### Table of effective electron mass, minimum direct gap and effective hole mass, crystals that contain lead

For 7 crystals that contain lead, the effective electron mass, minimum direct gap and effective hole mass were calculated with TASK in GPAW. The values are given below. Prior to these calculations, all structures had been relaxed with rev-vdW-DF2. The mean atomic mass is not a calculated result. It follows from the formula.

| crystal | structure | electron mass (mₑ) | mean atomic mass (u) | minimum direct gap (eV) | hole mass (mₑ) |
|---|---|---|---|---|---|
| Pb2SeS | P4/nmm | 0.197 | 131 | 1.3 | 0.17 |
| ZnPbSe2 | P3m1 | 0.421 | 108 | 2.1 | 0.54 |
| ZnPbNCl | P3m1 | 0.382 | 81 | 3.0 | 1.41 |
| MgPbSe2 | P3m1 | 0.521 | 97 | 2.4 | 1.04 |
| Pb4TeSeS2 | Pmm2 | 0.752 | 137 | 1.0 | 0.20 |
| CdPbSe2 | P3m1 | 0.414 | 119 | 2.2 | 0.86 |
| HgPbSe2 | P3m1 | 0.358 | 141 | 1.5 | 0.67 |

ZnPbNCl has the largest minimum direct gap (3.0 eV) and Pb4TeSeS2 the smallest minimum direct gap (1.0 eV). Where the effective hole mass is larger, the minimum direct gap is mostly larger too. An exception is Pb4TeSeS2: its effective hole mass is larger than that of Pb2SeS (0.20 mₑ against 0.17 mₑ), yet its minimum direct gap is smaller (1.0 eV against 1.3 eV). With only one element changing down its group, the minimum direct gap still shows no consistent direction: ZnPbSe2 2.1 eV, CdPbSe2 2.2 eV, HgPbSe2 1.5 eV.